Calculated birefringence, static permittivity, electronic permittivity and density for crystals that contain strontium

Below are the birefringence, static permittivity, electronic permittivity and density of 13 crystals that contain strontium, all calculated with r2SCAN+D3(BJ) using the unnamed code.

```
crystal            structure  birefringence, extraordinary less ordinary index  static relative permittivity  electronic relative permittivity  density (g/cm³)
SrPtTeO6                P312                                           -0.3892                           8.6                             4.067             6.64
BaSrZrPdO6             F-43m                                            0.0000                          26.7                             6.064             6.49
SrBiAsO6                P312                                           -0.3148                          10.9                             3.820             6.13
Sr2ZrPdO6              Fm-3m                                            0.0000                          27.6                             5.758             6.04
Sr2SiGeO6              Fm-3m                                            0.0000                          18.4                             3.886             6.01
SrSiO3      cubic perovskite                                            0.0000                          19.2                             3.663             5.61
SrO                NiAs type                                            0.0364                          13.0                             3.626             5.15
SrO                rock salt                                            0.0000                          16.3                             3.522             5.07
Sr4CaO5                 I4/m                                           -0.0008                          18.3                             3.529             4.79
SrO                 P6_3/mmc                                            0.0048                           9.2                             3.161             4.28
SrClF                 P4/nmm                                           -0.0174                           7.8                             2.779             4.03
SrCa2F6               I4/mmm                                            0.0017                           7.0                             2.190             3.67
SrCl2               fluorite                                            0.0000                           7.1                             2.790             3.13
```

The electronic permittivity and the density tend to move together in this set: crystals with a higher electronic permittivity usually have a higher density. BaSrZrPdO6 does not follow this: its electronic permittivity is higher than that of SrPtTeO6 (6.064 against 4.067), yet its density is lower (6.49 g/cm³ against 6.64 g/cm³).